### Energy above the bulk and layer spacing of sheets that contain oxygen

These 18 sheets that contain oxygen are listed with their energy above the bulk and layer spacing, which we calculated with PBE+D3(BJ) in VASP.

```
crystal,form,energy above the bulk (J/m²),layer spacing (Å)
Sr2CuI2O2,2 layers,0.327,9.798
SrBi2O4,2 layers,0.461,9.597
TiBrO,2 layers,0.369,8.002
AlClO,2 layers,0.236,7.833
NbI2O,2 layers,0.296,7.331
Mg2H2O3,2 layers,0.567,7.267
AlGaO3,2 layers,0.956,6.958
ScAlO3,2 layers,1.452,6.952
Tl2O,4 layers,0.399,6.324
SnO,5 layers,0.584,4.780
ZnSn7O8,2 layers,0.519,4.767
Mn2CrO6,2 layers,0.270,4.651
CdSn3O4,2 layers,0.657,4.629
CdH2O2,2 layers,0.544,4.623
MgZnH4O4,2 layers,0.599,4.597
NiO2,3 layers,0.340,4.454
LiIO4,4 layers,0.312,3.010
Hg3B2O6,2 layers,0.470,2.364
```

Looking at layer spacing, the range runs from 2.364 Å for Hg3B2O6 up to 9.798 Å for Sr2CuI2O2. Sorting by layer spacing does not put the energy above the bulk in any recognisable order. AlGaO3 and ScAlO3 have nearly the same layer spacing, 6.958 Å and 6.952 Å, but clearly different energies above the bulk, 0.956 J/m² and 1.452 J/m².